**Band gap, ionisation energy and electron affinity of single layers**

Each row gives one of 12 single layers. The columns hold the band gap, ionisation energy and electron affinity, as calculated with vdW-DF-cx in VASP. Structures were relaxed beforehand with PBE+D3(BJ).

```
crystal    band gap (eV)  ionisation energy (eV)  electron affinity (eV)
In2Cd2O5             0.9                   7.867                     7.0
ZrHf2S6              1.1                   6.433                     5.3
HfTiN2Cl2            1.1                   6.407                     5.3
GaS                  2.5                   6.387                     3.8
SnSe2                0.7                   6.045                     5.3
GeSn2Se6             0.3                   5.878                     5.5
Cu2WS4               1.6                   5.760                     4.1
PtSe2                1.3                   5.758                     4.4
ZrHf2Se6             0.4                   5.583                     5.2
SnO                  3.0                   5.497                     2.5
AuBr                 1.8                   5.443                     3.6
WSe2                 1.6                   5.222                     3.6
```

Crystals with a larger band gap mostly have a smaller electron affinity. The tendency has exceptions. In2Cd2O5 has a larger band gap than ZrHf2Se6, at 0.9 eV against 0.4 eV. Yet its electron affinity is larger, at 7.0 eV against 5.2 eV.